Values of effective hole mass, maximum zone-centre phonon frequency without LO shift, effective electron mass and volume per atom are given for 10 crystals of three elements. They were obtained from r2SCAN calculations run in VASP.

```
crystal	hole mass (mₑ)	max. phonon at Γ, no LO shift (cm⁻¹)	electron mass (mₑ)	volume per atom (Å³)
TaAlO4 (Cmmm)	1.6	862	0.883	10.331
Si7PbC8 (F-43m)	0.8	827	0.445	11.181
Sc2H2C (I-4m2)	0.6	1662	1.932	17.191
GaInS3 (R3c)	0.7	356	0.098	20.194
HfIrSb (half-Heusler)	0.3	177	0.218	20.769
Rb2CaH4 (I4/mmm)	1.7	1172	0.777	21.226
AlB2Sb3 (Imm2)	0.2	565	0.299	21.646
CsCN (Amm2)	1.9	2152	0.682	25.572
GaAlSb2 (R3m)	0.1	322	0.055	29.225
Ca3BiCl3 (Pm-3m)	0.4	254	0.467	30.920
```

A higher maximum zone-centre phonon frequency without LO shift mostly goes with a larger effective hole mass in these crystals. A deviation: Sc2H2C has maximum zone-centre phonon frequency without LO shift 1662 cm⁻¹ and effective hole mass 0.6 mₑ, while TaAlO4 has maximum zone-centre phonon frequency without LO shift 862 cm⁻¹ and effective hole mass 1.6 mₑ. Although the maximum zone-centre phonon frequency without LO shift of Sc2H2C is higher, its effective hole mass is smaller. Another exception concerns AlB2Sb3 and Ca3BiCl3. Although AlB2Sb3 has a higher maximum zone-centre phonon frequency without LO shift than Ca3BiCl3 (565 cm⁻¹ against 254 cm⁻¹), its effective hole mass is smaller: 0.2 mₑ against 0.4 mₑ. No crystal in the table exceeds CsCN in maximum zone-centre phonon frequency without LO shift (2152 cm⁻¹), and none falls below HfIrSb (177 cm⁻¹).